Summary of work function and surface energy across films with (10-11) faces

This table holds work function and surface energy of 9 films with (10-11) faces, each computed with PBEsol using GPAW.

| crystal | crystal structure | film | work function (eV) | surface energy (J/m²) |
|---|---|---|---|---|
| Li3In2(10-11) | R-3m | 11.7 Å | 3.38 | 0.8 |
| AlB2(10-11) | P6/mmm | 10.2 Å | 4.36 | 1.8 |
| SrIn2(10-11) | P6_3/mmc | 7.6 Å | 3.51 | 0.9 |
| TaN(10-11) | P-62m | 7.3 Å | 4.16 | 2.7 |
| Bi(10-11) | R-3m | 14.8 Å | 4.25 | 0.4 |
| Y(10-11) | hcp | 13.6 Å | 3.20 | 1.1 |
| Y2C(10-11) | R-3m | 15.2 Å | 2.74 | 1.3 |
| SnP3(10-11) | R-3m | 5.4 Å | 4.10 | 0.4 |
| Ca2P(10-11) | R-3m | 10.6 Å | 2.61 | 0.6 |

The work function and the surface energy show no clear relation in this table. The work function of TaN(10-11) is 4.16 eV, that of SnP3(10-11) is 4.10 eV, nearly the same. The surface energy is 2.7 J/m² for TaN(10-11) but 0.4 J/m² for SnP3(10-11).